# Density of states near the Fermi level and surface energy of films with (110) faces

The numbers below are calculated, not measured. They give density of states near the Fermi level and surface energy for 10 films with (110) faces, from PBEsol runs in SIESTA.

```
crystal          crystal structure    film  DOS within 0.2 eV of the Fermi level (states/eV per atom)  surface energy (J/m²)
WMoSi3Ge(110)                 P4mm   4.6 Å                                                        0.8                    2.4
NiS2(110)                     Pa-3   7.8 Å                                                        0.7                    0.9
MnPd(110)                CsCl type  13.0 Å                                                        0.5                    1.7
Fe2Ni(110)                  I4/mmm   5.2 Å                                                        1.1                    3.1
ScTaGa2As2(110)               F222   6.6 Å                                                        0.4                    1.3
LiMgSb(110)           half-Heusler  11.2 Å                                                        0.1                    0.5
FeCo2Ge(110)               Heusler   6.0 Å                                                        0.7                    2.1
Ni4W(110)                     I4/m   4.0 Å                                                        1.2                    3.2
Nb2Au3(110)                 I4/mmm   8.1 Å                                                        0.9                    2.1
MnAlNi2(110)               Heusler   4.0 Å                                                        0.7                    2.3
```

The surface energy ranges from 0.5 J/m² for LiMgSb(110) to 3.2 J/m² for Ni4W(110). There is a rough trend. A higher surface energy mostly comes with a higher density of states near the Fermi level. Compare MnPd(110) with NiS2(110). MnPd(110) has a higher surface energy (1.7 J/m² against 0.9 J/m²). Its density of states near the Fermi level, though, is lower: 0.5 states/eV per atom against 0.7 states/eV per atom.